Here we compare 10 crystals of space group P2/c by their minimum direct gap and lattice parameter b. All values come from calculations with PBE in the unnamed code.

| crystal | minimum direct gap (eV) | b (Å) |
|---|---|---|
| YTaO4 | 4.444 | 5.54 |
| LuTaO4 | 4.434 | 5.77 |
| ZrHfO4 | 4.191 | 5.69 |
| ScTaO4 | 4.087 | 5.75 |
| ZrSiO4 | 3.818 | 5.38 |
| TaInO4 | 3.733 | 5.88 |
| ZrGeO4 | 3.444 | 5.50 |
| MgWO4 | 3.404 | 5.76 |
| ZrTiO4 | 2.829 | 5.53 |
| KSbSe2 | 1.280 | 6.63 |

We find no clear pattern between the lattice parameter b and the minimum direct gap in these crystals.